Calculated band gaps of crystals of space group C2/m that contain selenium

The band gaps shown below were not measured but calculated, with PBE in CP2K 2026.2, for 10 crystals of space group C2/m that contain selenium. It is important to know that the atomic positions and cell shapes came from an earlier relaxation with PBEsol. The values of mean atomic mass are not outcomes of the calculations but follow from the formula of each crystal. Band gaps calculated with PBE are usually smaller than the measured ones.

| crystal | band gap (eV) | mean atomic mass (u) |
|---|---|---|
| Pb7Te6Se | 0.48 | 163.9 |
| Pb4TeSe3 | 0.22 | 149.2 |
| Pb5TeSe4 | 0.37 | 147.9 |
| Pb6SeS5 | 0.25 | 123.5 |
| Sb4Te3Se3 | 0.00 | 110.7 |
| Pt3Se4S2 | 0.00 | 107.2 |
| MnCdSe2 | 0.34 | 81.3 |
| V3Se4 | 0.00 | 67.0 |
| Ti2FeSe2S2 | 0.00 | 53.4 |
| Al8TeSe3O8 | 0.00 | 35.4 |

Averaged over the 4 crystals that contain lead, the band gap is 0.33 eV. For all the other crystals, the average is 0.06 eV. As a rule of thumb for this table, a larger band gap mostly comes with a higher mean atomic mass, even if not every pair of crystals follows it. An exception can be found in MnCdSe2 and Pb4TeSe3. With 0.34 eV, MnCdSe2 has a larger band gap than Pb4TeSe3 with 0.22 eV, yet its mean atomic mass (81.3 u) is lower than the mean atomic mass of Pb4TeSe3 (149.2 u).